# Electronic permittivity, Young's modulus and birefringence in a set of crystals of space group P-3m1

For 13 crystals of space group P-3m1 we calculated the electronic permittivity, Young's modulus and birefringence with PBEsol, using Quantum ESPRESSO, and the results are collected in the following table.

| crystal | electronic relative permittivity | Young's modulus (GPa) | birefringence, extraordinary less ordinary index |
|---|---|---|---|
| Zr2CN4 | 7.053 | 93.96 | 0.298 |
| La2SeO2 | 5.721 | 131.47 | 0.018 |
| ZnCd2F6 | 2.900 | 63.53 | 0.007 |
| SrCa2S3 | 5.100 | 95.62 | 0.004 |
| Al2GaN3 | 5.949 | 462.12 | 0.003 |
| CsRb2I3 | 3.416 | 19.22 | 0.001 |
| MgCd2F6 | 2.671 | 76.90 | -0.001 |
| Rb3BrCl2 | 2.462 | 20.14 | -0.001 |
| Ba3SeS2 | 5.189 | 62.92 | -0.003 |
| Ca3SeS2 | 5.442 | 96.59 | -0.006 |
| KTlBr2 | 3.623 | 18.65 | -0.021 |
| Y2O3 | 4.494 | 138.01 | -0.043 |
| Sc2InN3 | 9.510 | 310.49 | -0.061 |

As a rule of thumb for this table, the Young's modulus is higher in crystals whose electronic permittivity is higher. Not every pair fits. Zr2CN4 has an electronic permittivity of 7.053 and Y2O3 one of 4.494, so the electronic permittivity of Zr2CN4 is higher, but the Young's modulus of Zr2CN4 is lower: 93.96 GPa, compared with 138.01 GPa for Y2O3. Among the crystals that contain nitrogen, 3 in all, the mean Young's modulus is 288.86 GPa, while the remaining crystals average 72.31 GPa. The Young's modulus spans from 18.65 GPa for KTlBr2 to 462.12 GPa for Al2GaN3.